### Calculated effective hole mass and net spin moment per atom of crystals of four elements

The table lists the effective hole mass and net spin moment per atom of 6 crystals of four elements, calculated with PBE in CP2K 2026.2. The crystal structures were relaxed beforehand with PBEsol. The formula, not the calculation, gives the mean atomic mass. Whether each of these crystals can be made is not settled by such calculations, and some are known only on paper.

```
crystal              hole mass (mₑ)  mean atomic mass (u)  net moment per atom (μB)
MnAg2GeS4 (I-42m)               0.7                  58.9                       0.6
TaNbFe2O8 (Imm2)                2.5                  42.8                       0.8
Cs4MnAs2Cl12 (R-3m)             1.4                  61.1                       0.3
LaGa2FeO6 (I-42m)               1.0                  43.0                       0.5
LiCrPBr (P3m1)                  1.1                  42.5                       0.8
Lu2YTiO6 (R32)                  1.9                  58.3                       0.1
```

Crystals with a higher mean atomic mass mostly have a smaller net spin moment per atom. Against this, MnAg2GeS4 has a higher mean atomic mass than LaGa2FeO6 (58.9 u against 43.0 u) but a larger net spin moment per atom (0.6 μB against 0.5 μB). TaNbFe2O8 and LaGa2FeO6 have nearly the same mean atomic mass (42.8 u and 43.0 u) but clearly different net spin moment per atom (0.8 μB and 0.5 μB).